We calculated the Fermi velocity and density of states near the Fermi level of 15 crystals with the rock-salt structure with SCAN, using GPAW. The results are given in the table. All structures were first relaxed with PBEsol. The mean atomic mass follows directly from the formula and was not calculated.

```
crystal	mean Fermi velocity (×10⁵ m/s)	mean atomic mass (u)	DOS within 0.2 eV of the Fermi level (states/eV per atom)
FeO	3.5	36	0.557
CoSi	5.1	44	0.627
ScSe	7.0	62	0.565
TiN	7.5	31	0.395
AlAs	7.6	51	0.361
ScS	7.8	39	0.486
CuS	8.0	48	0.491
InAs	8.6	95	0.532
NbC	8.6	52	0.346
NbN	8.9	53	0.453
YS	9.3	60	0.421
TaC	10.1	96	0.301
ZrN	10.6	53	0.316
HfN	11.3	96	0.291
SnAs	15.9	97	0.294
```

The density of states near the Fermi level tends to be lower in crystals whose Fermi velocity is higher. For InAs and TiN the order is not as expected. InAs has a higher Fermi velocity (8.6 ×10⁵ m/s against 7.5 ×10⁵ m/s) and a higher density of states near the Fermi level (0.532 states/eV per atom against 0.395 states/eV per atom). At 0.627 states/eV per atom, the density of states near the Fermi level of CoSi is the highest in the set. The density of states near the Fermi level of HfN is the lowest, at 0.291 states/eV per atom.